Below are Debye temperature and shear modulus for 14 crystals that contain molybdenum, as obtained from calculations with SevenNet-l3i5 in SevenNet 0.13.0.

```
crystal           elastic Debye temperature (K)  shear modulus (GPa)
TaWMo2 (F-43m)                           243.89                 47.3
AlWMo3S8 (R3m)                           247.03                 19.8
NbMo3 (Cmmm)                             265.58                 38.4
W2Mo5 (C2/m)                             280.61                 55.1
NbWMo2 (P2/m)                            285.40                 54.9
AlMo3 (Immm)                             333.44                 51.3
Zn6WMoN8 (Pm)                            355.65                 39.4
MoP2 (Cmc2_1)                            440.36                 61.7
W3MoSi7Ge (Cm)                           446.30                 94.8
Zr2MoN3 (Immm)                           512.64                 91.7
ZrMoN2 (P-6m2)                           518.83                 95.8
FeNiMo4B4 (C2/m)                         568.54                119.6
TiMoCN (P4/mmm)                          623.01                113.9
VMo2C3 (P-6m2)                           702.78                159.6
```

Where the Debye temperature is higher, the shear modulus is usually higher too. Compared with W2Mo5, Zn6WMoN8 has a higher Debye temperature (355.65 K against 280.61 K) but a lower shear modulus (39.4 GPa against 55.1 GPa), contrary to the tendency. Mean Debye temperature: 309.81 K for the 6 crystals that contain tungsten, 495.65 K for the remaining ones.